**Surface energy, net spin moment per atom and density of states near the Fermi level across films that contain cobalt**

The table below collects the surface energy, net spin moment per atom and density of states near the Fermi level for 8 films that contain cobalt, computed with PBEsol in SIESTA.

| crystal | crystal structure | film | surface energy (J/m²) | net moment per atom (μB) | DOS within 0.2 eV of the Fermi level (states/eV per atom) |
|---|---|---|---|---|---|
| CoAg(11-20) | R-3m | 5.3 Å | 1.71 | 0.90 | 1.2 |
| CoS2(001) | Pa-3 | 10.8 Å | 0.67 | 0.00 | 0.5 |
| CoCu2(311) | fluorite | 6.6 Å | -0.34 | 0.57 | 0.9 |
| CoPt2Rh(010) | C2/m | 5.4 Å | 2.69 | 0.93 | 1.7 |
| MnCoP(010) | Pnma | 3.4 Å | 2.64 | 1.13 | 0.9 |
| FeCo2Ge(110) | Heusler | 8.0 Å | 2.07 | 1.29 | 0.6 |
| CoCuAg2(100) | Ama2 | 4.3 Å | 1.52 | 0.39 | 1.0 |
| MnCo(110) | CsCl type | 9.9 Å | 3.10 | 1.97 | 1.1 |

Most of the time, the crystal with the larger net spin moment per atom is also the one with the higher surface energy. One exception is FeCo2Ge(110) against CoPt2Rh(010): FeCo2Ge(110) has the larger net spin moment per atom (1.29 μB against 0.93 μB), yet its surface energy is lower, 2.07 J/m² against 2.69 J/m².